### Table of density of states near the Fermi level and mean nearest-neighbour distance for crystals that contain silicon

The density of states near the Fermi level and mean nearest-neighbour distance in this table belong to 16 crystals that contain silicon and result from calculations with PBEsol in VASP.

| crystal | structure | DOS within 0.2 eV of the Fermi level (states/eV per atom) | mean nearest-neighbour distance (Å) |
|---|---|---|---|
| Ta2Nb2Si3Ge | Pm | 0.397 | 2.647 |
| Y3Si2F | P-4m2 | 0.774 | 2.593 |
| HfSi4Ge2C3 | I-4m2 | 0.281 | 2.036 |
| LuAgSi | P-62m | 0.153 | 2.702 |
| Si3C | P-4m2 | 0.152 | 2.052 |
| Pd2Pt2SiGe3 | Pm | 0.264 | 2.463 |
| NbSi2 | Cmcm | 0.423 | 2.511 |
| HfTiRu4Si4 | P4/mmm | 0.514 | 2.462 |
| ZrW2Si2 | I4/mmm | 0.786 | 2.503 |
| TiTa2MoSi4 | Pmm2 | 0.428 | 2.587 |
| In2Ag2Si | Cm | 0.366 | 2.797 |
| Pt6Si2Sn | P-62m | 0.206 | 2.475 |
| LaYCo2Si2 | P4mm | 0.785 | 2.512 |
| Ni3Pd2RuSi3 | Amm2 | 0.463 | 2.320 |
| ThRu3Si2 | P6/mmm | 0.641 | 2.546 |
| VWMoSi6 | Fmm2 | 0.331 | 2.568 |

The density of states near the Fermi level ranges from 0.152 states/eV per atom for Si3C up to 0.786 states/eV per atom for ZrW2Si2. In this table the density of states near the Fermi level does not follow the mean nearest-neighbour distance in any clear way. The mean nearest-neighbour distance is 2.593 Å for Y3Si2F and 2.587 Å for TiTa2MoSi4, almost equal. The density of states near the Fermi level, however, is 0.774 states/eV per atom for Y3Si2F and 0.428 states/eV per atom for TiTa2MoSi4.